Calculated density of states near the Fermi level, mean nearest-neighbour distance and electron–phonon coupling constant of crystals of three elements

For 8 crystals of three elements, I calculated the density of states near the Fermi level, mean nearest-neighbour distance and electron–phonon coupling constant with r2SCAN as implemented in the unnamed code. The results are collected in the following table. The column with the mean atomic mass is determined by the formula of each crystal rather than by the calculations.

| crystal | structure | DOS within 0.2 eV of the Fermi level (states/eV per atom) | mean nearest-neighbour distance (Å) | mean atomic mass (u) | electron–phonon coupling λ |
|---|---|---|---|---|---|
| ScInCu2 | Heusler | 0.3 | 2.75 | 71.72 | 0.3 |
| ZrTaSi | Ima2 | 0.5 | 2.67 | 100.09 | 0.4 |
| Mo2Si3Ge | Amm2 | 0.1 | 2.60 | 58.13 | 0.1 |
| TiSiGe | F222 | 0.3 | 2.58 | 49.53 | 0.3 |
| Ta3WSi2 | Fmm2 | 0.7 | 2.58 | 130.48 | 0.6 |
| ZrMoC2 | P-6m2 | 0.1 | 2.22 | 52.80 | 0.3 |
| Nb2Mo3N5 | P-6m2 | 0.4 | 2.19 | 54.37 | 1.2 |
| TiW2N3 | P-6m2 | 0.4 | 2.15 | 76.26 | 0.7 |

- The electron–phonon coupling constant and the density of states near the Fermi level mostly rise together in this table: a larger electron–phonon coupling constant usually goes with a higher density of states near the Fermi level.
- The tendency does not hold for Nb2Mo3N5 and Ta3WSi2. The electron–phonon coupling constant of Nb2Mo3N5 is larger (1.2, against 0.6 for Ta3WSi2). Its density of states near the Fermi level is lower (0.4 states/eV per atom, against 0.7 states/eV per atom).
- In this set, the electron–phonon coupling constant is largest for Nb2Mo3N5 and smallest for Mo2Si3Ge.